# Calculated maximum gap near the Fermi level and maximum atomic spin moment: point defects in crystals that contain tantalum

The maximum gap near the Fermi level and maximum atomic spin moment in the following table are calculated values. They were obtained with HSE06 in the unnamed code for 7 point defects in crystals that contain tantalum. Before these calculations, the structures had been relaxed with another method, PBE.

```
crystal    crystal structure                                               defect  max. gap near the Fermi level (eV)  max. spin moment of an atom (μB)
Li2TaNbO6                 R3                           Hg-doped, cell of 40 atoms                                 3.8                              0.12
ScTaO4                  C2/c                         Ta vacancy, cell of 23 atoms                                 2.3                              1.05
Na2TaNbO6                 R3           Na vacancy (site 2 of 2), cell of 39 atoms                                 3.7                              0.07
Ba2TaAlO6             P4/mmm                         Ta vacancy, cell of 39 atoms                                 3.4                              0.61
LaYTa2O8                  C2                           Zr-doped, cell of 48 atoms                                 4.5                              0.41
K2TaNbO6              P4/mmm                          K vacancy, cell of 39 atoms                                 3.1                              0.06
TaAlN2O                   Cc  N vacancy (next to 1 Al and 2 Ta), cell of 39 atoms                                 1.7                              0.09
```

Of all crystals in the table, the Ta vacancy in ScTaO4 has the largest maximum atomic spin moment (1.05 μB), and the K vacancy in K2TaNbO6 has the smallest maximum atomic spin moment (0.06 μB). For these crystals, knowing the maximum atomic spin moment tells you little about the maximum gap near the Fermi level. Averaged over the 3 crystals that contain niobium, the maximum atomic spin moment comes to 0.08 μB. The other crystals average 0.54 μB.